Crystals of space group Immm that contain tellurium: lattice parameter a, density and lattice parameter b

For 13 crystals of space group Immm that contain tellurium, we calculate the lattice parameter a, density and lattice parameter b with PBE, running the calculations in VASP, and collect the results in the table below.

```
crystal     a (Å)  density (g/cm³)   b (Å)
HgPb2TeSe2   4.45             8.34  6.1252
HgPb2Te3     4.58             8.29  6.4646
Pb3TeSe2     4.47             7.88  6.3584
ZnPb2TeSe2   4.24             7.60  6.1057
SnPb2TeSe2   4.43             7.34  6.2794
BiSbTe3      4.48             7.09  6.4318
MgPb2TeSe2   4.30             6.98  6.1452
SnPb2TeS2    4.32             6.95  6.1682
Ge2SnTe3     4.34             6.15  6.1594
Ge2SnTeSe2   4.16             5.82  5.9966
Mg2SnTe3     4.33             5.26  6.1782
Sr2NiTeO6    5.48             5.07  5.5177
Rb2NiTe2     3.91             4.61  8.1809
```

The lattice parameters b scatter without a clear trend when we order the crystals by density. Between Sr2NiTeO6, at 5.5177 Å, and Rb2NiTe2, at 8.1809 Å, lie the lattice parameters b of all the other crystals.

Calculations with PBE usually give slightly larger volumes than measurement, and correspondingly slightly lower densities.